## Computed values of elastic constant C13 and maximum zone-centre phonon frequency without LO shift for crystals of four elements

We start with 7 crystals of four elements. Their elastic constant C13 and maximum zone-centre phonon frequency without LO shift were calculated with PET-MAD-S 1.6 in UPET, and the table shows the results.

| crystal | structure | C13 (GPa) | max. phonon at Γ, no LO shift (cm⁻¹) |
|---|---|---|---|
| Ti4ZnGeC2 | P-6m2 | 85.6 | 638 |
| NbWSi2Ge2 | P4mm | 78.4 | 347 |
| CdPbTeS | P3m1 | 17.6 | 234 |
| MgSi2GeN4 | I-4 | 130.3 | 912 |
| TiAlCN | R3m | 118.5 | 806 |
| RbSrInP2 | P-4m2 | 8.3 | 281 |
| InB5Sb4As2 | P3m1 | 43.8 | 639 |

- A higher maximum zone-centre phonon frequency without LO shift and a higher elastic constant C13 tend to go together in these crystals, even if not every crystal fits the pattern.
- One exception is worth pointing out: RbSrInP2 has a higher maximum zone-centre phonon frequency without LO shift than CdPbTeS (281 cm⁻¹ against 234 cm⁻¹), but its elastic constant C13 is lower, 8.3 GPa compared with 17.6 GPa.
- Taking the mean elastic constant C13 of the 3 crystals that contain germanium gives 98.1 GPa, and the same mean for all the others gives 47.0 GPa.
- The elastic constant C13 ranges from 8.3 GPa for RbSrInP2 up to 130.3 GPa for MgSi2GeN4.